**Table of band gap and ionisation energy for films that contain lanthanum**

The table lists the band gap and ionisation energy of 16 films that contain lanthanum, calculated with HSE06 in VASP. All calculations use structures relaxed earlier with PBE.

```
crystal            crystal structure                     film  band gap (eV)  ionisation energy (eV)
LaCl3(10-10)                  P6_3/m                   13.2 Å            5.7                     8.6
LaVO4(100)                  I4_1/amd                   11.3 Å            4.3                     8.0
LaBO3(010)                    P2_1/m                   10.3 Å            5.5                     7.5
Ba2LaNbO6(010)                  C2/m                   12.3 Å            3.6                     5.9
CaLaAlO4(100)                   I4mm                    7.5 Å            4.3                     5.8
LaLuO3(11-20)                   P3m1                    3.8 Å            4.1                     5.5
Na2LaLuS4(010)                  C2/m                   10.1 Å            3.0                     5.3
LaInCu2O4(010)                  C2/m                    9.1 Å            2.5                     4.8
LaCuSO(11-20)                  P-6m2                    6.0 Å            2.8                     4.4
LaCuSeO(100)                  P4/nmm                    8.1 Å            2.4                     4.3
Li3LaSbP(11-20)                 P3m1                    8.9 Å            1.3                     4.1
La2YSc3In3N9(010)                  –   7 Å, La at the surface            2.1                     3.9
LaYSc2In2N6(110)                   –  10 Å, La at the surface            1.3                     3.4
La2TeO2(101)                  I4/mmm                   11.8 Å            2.1                     3.1
La2Y3Sc5N10(100)                   –   8 Å, La at the surface            0.4                     2.7
La2YSc2InN6(010)                   –   7 Å, La at the surface            1.1                     2.6
```

- As a rule, a higher ionisation energy goes with a larger band gap in this table.
- One exception: Li3LaSbP(11-20) has a higher ionisation energy than La2TeO2(101) (4.1 eV against 3.1 eV), while its band gap is smaller (1.3 eV against 2.1 eV).
- The ionisation energy is highest for LaCl3(10-10) (8.6 eV) and lowest for La2YSc2InN6(010) (2.6 eV).